### Computed values: change in volume per atom and distance to the site's neighbours of point defects in crystals that contain oxygen

The table below lists the change in volume per atom and distance to the site's neighbours of 10 point defects in crystals that contain oxygen, all calculated with PET-OMat-S+D3(BJ) in UPET.

| crystal | crystal structure | defect | change in volume (%) | mean distance to neighbours (Å) |
|---|---|---|---|---|
| Li3CrO4 | Pmn2_1 | 12.5% F | 1.164 | 1.928 |
| Al2O3 | C2/m | 5.56% F | -0.202 | 1.947 |
| MgZn5O6 | P3m1 | 20% Ga | 2.060 | 1.990 |
| Zn5CdO6 | P3m1 | 4.17% P | 2.252 | 2.221 |
| ZrTiPb2O6 | I4mm | 12.5% Bi | -0.151 | 2.308 |
| In2O3 | R-3c | 25% Ce | 6.841 | 2.375 |
| LiCdPO4 | C2 | Tl-doped, +1.6% biaxial strain in the (110) plane, cell of 35 atoms | 1.550 | 2.419 |
| LaNbO4 | I4_1/a | Ba-doped, cell of 24 atoms | 3.474 | 2.672 |
| Lu4S5O | C2 | 5% As | 0.100 | 2.762 |
| LuIO | P4/nmm | S-doped, cell of 24 atoms | -1.372 | 3.593 |

A first guess might be that change in volume per atom and distance to the site's neighbours go together, but in this table they show no clear relation. The largest distance to the site's neighbours belongs to S-doped LuIO, at 3.593 Å. At the other end sits Li3CrO4 with 12.5% F, whose distance to the site's neighbours of 1.928 Å is the smallest in the table.